**Crystals of space group Cmmm: calculated densities**

For 8 crystals of space group Cmmm I computed densities at the PBE level in the unnamed code. The table gives the values. Unlike the other values, the mean atomic mass follows from the formula alone.

```
crystal     density (g/cm³)  mean atomic mass (u)
Tl                    10.00                204.38
CuMo7                  9.94                 91.90
Ta2AlN2                8.89                 83.38
NbAl3Pb                4.85                 76.21
ScAl2Sb2As             4.54                 69.56
HfSnO4                 7.84                 60.20
Co                     7.54                 58.93
Ca                     1.59                 40.08
```

I find the highest density for Tl (10.00 g/cm³) and the lowest for Ca (1.59 g/cm³). Sorting by density shows a tendency: the crystals with a higher density mostly have a higher mean atomic mass.

HfSnO4 and NbAl3Pb are an exception. HfSnO4 has the higher density (7.84 g/cm³ against 4.85 g/cm³). Yet its mean atomic mass is lower, at 60.20 u against 76.21 u. The volume per atom of NbAl3Pb is 26.1 Å³, that of HfSnO4 is 12.8 Å³. Because density is mean atomic mass divided by this volume, the roomier packing of NbAl3Pb makes it the less dense crystal, even though its atoms are heavier. I record a further deviation for Co relative to ScAl2Sb2As: the density of Co (7.54 g/cm³) is higher than that of ScAl2Sb2As (4.54 g/cm³), whereas the mean atomic mass of Co (58.93 u) is lower than that of ScAl2Sb2As (69.56 u). Why is ScAl2Sb2As less dense than Co when its atoms are heavier? They take up more room, 25.5 Å³ per atom compared with 13.0 Å³, and density is mean atomic mass over volume per atom.